For 6 crystals that contain titanium we calculated the transverse speed of sound and electron mean free path at 300 K with PBEsol in the unnamed plane-wave code, and the results are in the table below.

| crystal | structure | transverse speed of sound (km/s) | electron mean free path at 300 K (nm) |
|---|---|---|---|
| TiWN | I4_1md | 3.35 | 3.8 |
| TiAl2Ag | I-4m2 | 3.14 | 3.9 |
| HfTi3Al2C2 | P3m1 | 4.46 | 14.3 |
| TiTaMo2 | Cmm2 | 2.59 | 3.8 |
| HfTi2MoN4 | Pmm2 | 4.28 | 4.3 |
| TiNb2C3 | P-3m1 | 5.52 | 5.2 |

There is a rough trend that the transverse speed of sound is higher where the electron mean free path at 300 K is longer. TiAl2Ag and TiWN do not follow this. The electron mean free path at 300 K of TiAl2Ag is longer (3.9 nm versus 3.8 nm), but its transverse speed of sound of 3.14 km/s is lower than the 3.35 km/s of TiWN.